Below are calculated maximum atomic spin moment and gap between filled and empty levels for 7 point defects in crystals that contain silicon. The calculations used PBEsol and ran in VASP.

```
crystal     crystal structure                                     defect  max. spin moment of an atom (μB)  gap between filled and empty levels (eV)
Si3N4                    P31c  N vacancy (site 1 of 4), cell of 27 atoms                              0.20                                      0.32
Si2GeO6                    C2                 Al-doped, cell of 36 atoms                              0.17                                      0.00
Mg2SiO4                 P-3m1                                    12.5% N                              0.51                                      0.37
Hf2SiSnO8               I-4m2                 In-doped, cell of 48 atoms                              0.09                                      0.00
MgSiN2                   P3m1               Mg vacancy, cell of 35 atoms                              0.38                                      0.17
SiO2                   Pna2_1                                     25% Sb                              0.22                                      0.38
Mg3ZnSi4N8                 P1  N vacancy (site 2 of 8), cell of 31 atoms                              0.15                                      0.08
```

There is a clear trend. A larger maximum atomic spin moment tends to come with a larger gap between filled and empty levels. A few crystals may break it. Not every crystal fits. Al-doped Si2GeO6 has a larger maximum atomic spin moment than the N vacancy in Mg3ZnSi4N8, 0.17 μB against 0.15 μB. Yet its gap between filled and empty levels is smaller, 0.00 eV against 0.08 eV.